The table lists the maximum atomic spin moment, volume per atom and formation energy of 10 crystals of space group R-3 that contain oxygen, calculated with PBE+U in VASP 6.6.1.

```
crystal      max. spin moment of an atom (μB)  volume per atom (Å³)  formation energy (eV/atom)
Cr7Ag6O14                                 3.0                 12.01                       −1.59
MnNi6Ag6O14                               3.3                 11.24                       −0.85
Eu2ZnB6O12                                6.7                 11.21                       −2.88
Mn6CrCdO12                                4.0                 10.48                       −1.93
BaCr4O8                                   3.0                 13.37                       −2.35
Tl2NiC2O6                                 1.8                 16.09                       −1.57
BaNi2As2O8                                1.8                 13.44                       −1.97
Na6Mn7O14                                 3.9                 11.47                       −1.99
La2MnCdO6                                 3.1                 13.42                       −2.80
NaTi2Mn6O13                               4.1                 11.69                       −2.39
```

The volume per atom hardly separates MnNi6Ag6O14 (11.24 Å³) from Eu2ZnB6O12 (11.21 Å³). The maximum atomic spin moment does, at 3.3 μB against 6.7 μB. Sorting by volume per atom roughly reverses the order by maximum atomic spin moment: a larger volume per atom mostly goes with a smaller maximum atomic spin moment. Compare NaTi2Mn6O13 and MnNi6Ag6O14: the volume per atom of NaTi2Mn6O13 is larger (11.69 Å³ against 11.24 Å³), while its maximum atomic spin moment of 4.1 μB is larger than the 3.3 μB of MnNi6Ag6O14.